**Calculated distance to the site's neighbours and change in volume per atom for gallium-doped crystals that contain selenium**

This table covers 9 gallium-doped crystals that contain selenium and gives distance to the site's neighbours and change in volume per atom for each. The values come from PBEsol calculations run in Quantum ESPRESSO.

| crystal | crystal structure | defect | mean distance to neighbours (Å) | change in volume (%) |
|---|---|---|---|---|
| CdHgTeSe | P3m1 | Ga-doped, cell of 36 atoms | 2.5945 | -0.270 |
| SnSe | rock salt | Ga-doped, cell of 32 atoms | 2.9419 | -1.262 |
| ZnHgSe2 | R3m | Ga-doped, −1% biaxial strain in the (0001) plane, cell of 28 atoms | 2.4366 | -0.370 |
| InCuSe2 | I-42d | Ga-doped, cell of 32 atoms | 2.4607 | -1.522 |
| ZnHgSeS | P3m1 | Ga-doped, cell of 36 atoms | 2.4493 | 1.150 |
| Cd4Te2SeS | R3m | Ga-doped, cell of 32 atoms | 2.5857 | -0.360 |
| Cd2HgSeS2 | P3m1 | Ga-doped, cell of 24 atoms | 2.4217 | -0.430 |
| Zn2Cd2SeS3 | Cm | Ga-doped, cell of 32 atoms | 2.4198 | -0.274 |
| ZnIn2Se4 | I-4 | Ga-doped, +0.75% biaxial strain in the (001) plane, cell of 35 atoms | 2.4593 | 0.770 |

In this table the distance to the site's neighbours neither rises nor falls with the change in volume per atom in any clear way. The distance to the site's neighbours ranges from 2.4198 Å for Ga-doped Zn2Cd2SeS3 to 2.9419 Å for Ga-doped SnSe.